## Formation energy, degree of spin polarisation near the Fermi level and net spin moment per atom across crystals that contain carbon

This brief covers 6 crystals that contain carbon. The formation energy, degree of spin polarisation near the Fermi level and net spin moment per atom in the table come from my PBE calculations in ABINIT 10.8.3. The column for mean atomic mass is derived from each formula, not computed.

| crystal | structure | mean atomic mass (u) | formation energy (eV/atom) | degree of spin polarisation (%) | net moment per atom (μB) |
|---|---|---|---|---|---|
| LiMnC2O6 | R32 | 18.2 | -1.5073 | 100.0 | 0.4 |
| CrInCN | P4/mmm | 48.2 | 0.7676 | 53.5 | 0.6 |
| Cr2CN | P-3m1 | 32.5 | -0.1651 | 42.2 | 0.3 |
| Rb4CoAuC4 | P-3m1 | 64.6 | 0.1777 | 67.0 | 0.0 |
| LiVC2O6 | R32 | 17.8 | -1.6587 | 100.0 | 0.2 |
| HfVC | P3m1 | 80.5 | -0.4746 | 12.6 | 0.2 |

The mean atomic mass and the degree of spin polarisation near the Fermi level tend to move in opposite directions in this table. Compare Rb4CoAuC4 with Cr2CN: Rb4CoAuC4 has the higher mean atomic mass (64.6 u versus 32.5 u), but a degree of spin polarisation near the Fermi level (67.0 %) that is higher than that of Cr2CN (42.2 %).